We calculated the electron affinity and band gap of 7 films that contain indium with r2SCAN, using VASP 6.6.1. The results are collected in the table. Structure relaxation had been done in advance, with PBEsol.

\begin{tabular}{lrrrr}
\hline
crystal & crystal structure & film & electron affinity (eV) & band gap (eV) \\
\hline
In2IBr(110) & Amm2 & 9.8 Å & 3.3 & 1.6 \\
Al3InN4(010) & Cm & 8.0 Å & 3.6 & 2.0 \\
GaIn4Sb3As2(11-20) & R3m & 4.4 Å & 3.7 & 1.4 \\
InSb(10-10) & – & 12 Å, Sb at the surface & 3.9 & 0.9 \\
AlGaInSb3(010) & Cm & 13.3 Å & 4.0 & 0.9 \\
KMg3In2Bi3(100) & – & 7 Å, In at the surface & 4.3 & 0.3 \\
ScGaInN3(11-20) & P3m1 & 6.3 Å & 4.5 & 0.2 \\
\hline
\end{tabular}

As a tendency, a larger electron affinity went with a smaller band gap in this table. Comparing Al3InN4(010) with In2IBr(110) gave an exception. Al3InN4(010) had a larger electron affinity, 3.6 eV against 3.3 eV, and still a band gap that was larger, 2.0 eV against 1.6 eV. Of the crystals in the table, Al3InN4(010) had the largest band gap (2.0 eV) and ScGaInN3(11-20) the smallest band gap (0.2 eV).